**The volume per atom, elastic constant C33 and shear modulus of crystals that contain zinc, as calculated**

Here are 6 crystals that contain zinc with their volume per atom, elastic constant C33 and shear modulus, calculated with LDA using GPAW.

| crystal | volume per atom (Å³) | C33 (GPa) | shear modulus (GPa) |
|---|---|---|---|
| ZnGeP2 (I-42d) | 19.21 | 140 | 54.4 |
| ZnCdSe2 (P-4m2) | 24.10 | 86 | 22.6 |
| ZnHg3Te4 (P-4m2) | 31.46 | 63 | 17.0 |
| ZnS (wurtzite) | 18.48 | 167 | 37.2 |
| MgZnO2 (P-4m2) | 11.36 | 161 | 44.8 |
| ZnCdO2 (P-4m2) | 13.15 | 170 | 25.6 |

On the whole, the volume per atom falls as the elastic constant C33 rises in this table. ZnS and MgZnO2 go the other way. The elastic constant C33 is 167 GPa for ZnS and 161 GPa for MgZnO2, so higher for ZnS, but the volume per atom of ZnS is larger, 18.48 Å³ against 11.36 Å³.